### Density of states near the Fermi level and volume per atom for a set of crystals of two elements

So far, 15 crystals of two elements have been calculated with r2SCAN in the unnamed code, and their density of states near the Fermi level and volume per atom are listed in the table. Mean atomic masses were taken from the formulas, not from the calculations.

```
crystal     structure  mean atomic mass (u)  DOS within 0.2 eV of the Fermi level (states/eV per atom)  volume per atom (Å³)
InHg          WC type                157.70                                                      0.394                  25.9
Re3Si           Pm-3n                146.68                                                      0.877                  14.2
AuSn4            Ccce                134.36                                                      0.404                  25.5
CuAu          WC type                130.26                                                      0.285                  14.9
MnAu        CsCl type                125.95                                                      0.409                  16.6
SnSb7             R-3                121.38                                                      0.443                  30.2
WMo5             P2/m                110.60                                                      0.531                  15.7
Ag2Pd7          P-31m                106.74                                                      1.270                  15.4
AlAg7           Fm-3m                 97.76                                                      0.211                  17.0
In2O            Pn-3m                 81.88                                                      0.440                  21.1
Zr2N        CdI2 type                 65.48                                                      0.901                  16.4
Ti2Ni    antifluorite                 51.48                                                      1.580                  16.4
AlCu           P4/mmm                 45.26                                                      0.271                  13.0
Al6Ag             R-3                 38.54                                                      0.342                  16.3
YC6             Pm-3m                 23.00                                                      0.290                   9.5
```

In this table, density of states near the Fermi level and mean atomic mass show no clear relation to each other. With almost equal densities of states near the Fermi level, 0.285 states/eV per atom for CuAu and 0.290 states/eV per atom for YC6, the two still differ in mean atomic mass: 130.26 u against 23.00 u.